# Computed work function and density of states near the Fermi level for films with (10-10) faces

We computed the work function and density of states near the Fermi level of 6 films with (10-10) faces at the optB88-vdW level in SIESTA 5.4.2, and the table gathers the values. Structural relaxation was carried out separately, with PBEsol, ahead of these calculations.

| crystal | crystal structure | film | work function (eV) | DOS within 0.2 eV of the Fermi level (states/eV per atom) |
|---|---|---|---|---|
| Ba2SrPt3Sb3(10-10) | R32 | 6.8 Å | 2.869 | 0.41 |
| TaN(10-10) | P-62m | 6.0 Å | 3.512 | 0.51 |
| Al5Mo(10-10) | P6_322 | 12.7 Å | 3.991 | 0.33 |
| PtSn(10-10) | NiAs type | 10.7 Å | 4.400 | 0.41 |
| Ta2NbN3(10-10) | P-62m | 18.0 Å | 4.640 | 0.32 |
| PdTe2(10-10) | CdI2 type | 7.0 Å | 4.829 | 0.27 |

Crystals with a higher density of states near the Fermi level mostly show a smaller work function, although not every pair need follow this. One exception is given by TaN(10-10) and Ba2SrPt3Sb3(10-10): the density of states near the Fermi level is higher for TaN(10-10) (0.51 states/eV per atom) than for Ba2SrPt3Sb3(10-10) (0.41 states/eV per atom), while the work function is larger for TaN(10-10) (3.512 eV) than for Ba2SrPt3Sb3(10-10) (2.869 eV). The work function ranges from 2.869 eV for Ba2SrPt3Sb3(10-10) to 4.829 eV for PdTe2(10-10).